**Calculated elastic constant C11, transverse speed of sound and longitudinal speed of sound of crystals that contain arsenic**

The table below lists the elastic constant C11, transverse speed of sound and longitudinal speed of sound of 18 crystals that contain arsenic, all calculated with PET-MAD-S 1.6+D3(BJ) in UPET.

```
crystal,structure,C11 (GPa),transverse speed of sound (km/s),longitudinal speed of sound (km/s)
LiAsH6,R-3,33,2.41,3.788
CsRb4Ca2As3,I4/mmm,44,2.00,3.400
Ga2InSbAs2,P3m1,94,2.31,4.134
In3As2P,I-4m2,100,2.18,4.197
AlGa3Sb3As,R3m,106,2.50,4.385
Ga4SbAsP2,I-4,107,2.92,5.011
Al2SbAs,P-4m2,110,2.88,5.080
BaZnAsF,P4/nmm,111,2.31,4.034
AlGa3TlAs5,R3m,113,2.47,4.375
AlInAsP,P3m1,115,2.78,5.119
AlGaInAs3,P3m1,115,2.64,4.703
Al2Ga2InAs5,R3m,120,2.76,4.871
SrSiAs2,I-42d,124,2.19,4.272
Ga5SbAs2P2,R3m,126,2.84,4.904
GaAs,wurtzite,126,2.76,4.751
Al5As3P2,I-4m2,141,3.65,6.379
Al4GaAsP4,R3m,151,3.93,6.840
Al2BAsP2,I-4m2,176,4.39,7.530
```

There is a general tendency for the longitudinal speed of sound to be higher in crystals whose transverse speed of sound is higher. This is not without exceptions. LiAsH6, whose transverse speed of sound of 2.41 km/s is higher than that of In3As2P (2.18 km/s), has a longitudinal speed of sound of 3.788 km/s, which is lower than the 4.197 km/s of In3As2P. Among the 7 crystals that contain phosphorus, the longitudinal speed of sound averages 5.711 km/s, whereas the others give a mean of 4.345 km/s.